Substitution energy and density of states near the Fermi level in cadmium-doped crystals that contain gold, calculated values

Below are 6 cadmium-doped crystals that contain gold. For each, the table gives substitution energy and density of states near the Fermi level as calculated with PBEsol in Quantum ESPRESSO 7.5.

| crystal | crystal structure | defect | substitution energy (eV) | DOS within 0.4 eV of the Fermi level (states/eV per atom) |
|---|---|---|---|---|
| InAuTe2 | P3m1 | Cd-doped, cell of 36 atoms | -0.5 | 0.2 |
| Ag5Au | P-3m1 | Cd-doped, cell of 24 atoms | -0.3 | 0.3 |
| CuAu3 | P4/mmm | Cd-doped, cell of 32 atoms | 0.0 | 0.3 |
| Cu3Ag3Au2 | P4mm | Cd-doped, cell of 32 atoms | 0.2 | 0.3 |
| V3Au | Pm-3n | Cd-doped, cell of 32 atoms | 1.4 | 1.4 |
| Ti6AuIr | Pm-3 | Cd-doped, cell of 32 atoms | 1.6 | 1.2 |

The substitution energy of Cd-doped Ti6AuIr is 1.6 eV, the highest here. The substitution energy of Cd-doped InAuTe2 is -0.5 eV, the lowest here. The density of states near the Fermi level follows the substitution energy in most cases. A higher substitution energy tends to mean a higher density of states near the Fermi level. Cd-doped Ti6AuIr goes against this: its substitution energy is higher than that of Cd-doped V3Au (1.6 eV against 1.4 eV), yet its density of states near the Fermi level is lower (1.2 states/eV per atom against 1.4 states/eV per atom).

Defects: neutral. Reference for exchanged atoms: the pure elements.